## Summary of elastic constant C12, Young's modulus, density of states near the Fermi level and elastic constant C11 across crystals of three elements

Below are elastic constant C12, Young's modulus, density of states near the Fermi level and elastic constant C11 of 6 crystals of three elements. All values come from PBEsol calculations run in Quantum ESPRESSO.

```
crystal            C12 (GPa)  Young's modulus (GPa)  DOS within 0.2 eV of the Fermi level (states/eV per atom)  C11 (GPa)
TiRu6W (P4/mmm)          230                 377.41                                                        1.2      440.9
Mn3InC (Pm-3m)           109                 295.15                                                        0.9      386.2
RuWSi2 (Heusler)         191                 193.82                                                        0.8      383.6
MgNi2Sn (Heusler)        113                 140.00                                                        0.5      162.1
CaRu2P2 (I4/mmm)         116                 220.23                                                        0.3      311.6
LiGa2Pd (Heusler)         94                  90.72                                                        0.2      113.7
```

Where the density of states near the Fermi level is higher, the elastic constant C11 is higher in most cases. The comparison between MgNi2Sn and CaRu2P2 breaks the pattern. The density of states near the Fermi level is 0.5 states/eV per atom for MgNi2Sn and 0.3 states/eV per atom for CaRu2P2, but the elastic constant C11 of MgNi2Sn, 162.1 GPa, is lower than the 311.6 GPa found for CaRu2P2. The density of states near the Fermi level spans 0.2 states/eV per atom (LiGa2Pd) to 1.2 states/eV per atom (TiRu6W).